# Shear modulus and bulk modulus for a set of crystals of three elements

The table lists the shear modulus and bulk modulus of 12 crystals of three elements, calculated with PBEsol in the unnamed plane-wave code.

```
crystal,shear modulus (GPa),bulk modulus (GPa)
NbMn2Ge (Ama2),97.0,231.06
Si8SnC3 (Cm),86.4,126.67
AlGa8Ni6 (R-3),77.1,143.42
CoRuSi4 (C2/m),66.3,193.24
NbCo2Cu (P4/mmm),65.9,220.98
WSnO5 (Cm),62.8,131.56
AlInP2 (P-4m2),38.0,76.64
In6AsP5 (P3m1),31.3,64.94
Zn3HgSe4 (Cm),23.1,60.18
ZnGaAu (half-Heusler),10.5,96.88
K4BrCl3 (R-3m),9.5,17.59
GeSn3Se8 (C2),8.0,13.89
```

- At 231.06 GPa, the bulk modulus of NbMn2Ge is the highest in the set. That of GeSn3Se8, 13.89 GPa, is the lowest.
- Where the shear modulus is higher, the bulk modulus is usually higher as well.
- The tendency does not hold for Si8SnC3 and NbCo2Cu. The shear modulus of Si8SnC3 is higher, 86.4 GPa against 65.9 GPa, but its bulk modulus, 126.67 GPa, is lower than that of NbCo2Cu, 220.98 GPa.